Here we look at 9 crystals that contain titanium. Their density, minimum optical phonon frequency and formation energy were calculated with MACE-MPA-0, using MACE 0.3.16, and are given in the table.

| crystal | structure | density (g/cm³) | min. optical phonon at Γ (cm⁻¹) | formation energy (eV/atom) |
|---|---|---|---|---|
| Ca3HfTiO7 | I4mm | 4.77 | -144.9 | -3.268 |
| TiPbS4 | Cmmm | 4.55 | -62.8 | -0.492 |
| Sr2ZrTiO6 | Fm-3m | 5.06 | -140.8 | -3.319 |
| LaSc2TiO6 | R32 | 4.91 | -223.3 | -3.344 |
| Ti3WSi4 | Pmmm | 6.27 | -35.8 | -0.380 |
| ZrTi2MoN4 | P4/mmm | 6.62 | 95.7 | -1.359 |
| Ti2CuRu | P4/mmm | 7.49 | 125.5 | -0.393 |
| Zr3Ti2O10 | C2/m | 5.33 | -87.4 | -3.238 |
| Ba3HfTiO7 | I4mm | 6.71 | -255.5 | -3.265 |

The highest minimum optical phonon frequency we found belongs to Ti2CuRu, at 125.5 cm⁻¹. The lowest belongs to Ba3HfTiO7, at -255.5 cm⁻¹. Most of the time, the crystals whose formation energy is higher are also the ones whose minimum optical phonon frequency is higher.

One case that goes against this is Ba3HfTiO7 compared with Sr2ZrTiO6. With a formation energy of -3.265 eV/atom against -3.319 eV/atom, Ba3HfTiO7 has the higher formation energy, but its minimum optical phonon frequency of -255.5 cm⁻¹ is lower than the -140.8 cm⁻¹ of Sr2ZrTiO6. If we only looked at the formation energy, Zr3Ti2O10 and Ba3HfTiO7 would seem alike (-3.238 eV/atom and -3.265 eV/atom), but the minimum optical phonon frequency separates them clearly (-87.4 cm⁻¹ against -255.5 cm⁻¹). A quick word on reading the phonon table: any negative value is really an imaginary frequency, so the structure would not stay stable in this form.